### Table of static permittivity and density for crystals that contain carbon

The table below lists the static permittivity and density of 6 crystals that contain carbon, which I calculated with r2SCAN in the unnamed code.

\begin{tabular}{lrrr}
\hline
crystal & structure & static relative permittivity & density (g/cm³) \\
\hline
Si4SnC5 & I-4 & 10.7 & 4.29 \\
NaLiC2 & Imm2 & 7.1 & 1.48 \\
Si7SnC8 & P3m1 & 10.4 & 3.88 \\
ZrSiC2 & P6\_3mc & 17.7 & 4.45 \\
LiC & Immm & 6.1 & 1.35 \\
KCaCO3F & P-6m2 & 7.4 & 2.64 \\
\hline
\end{tabular}

Every crystal occupies the same position in the order by static permittivity as in the order by density. Separating the 3 crystals that contain silicon from the rest gives mean densities of 4.21 g/cm³ and 1.82 g/cm³, respectively.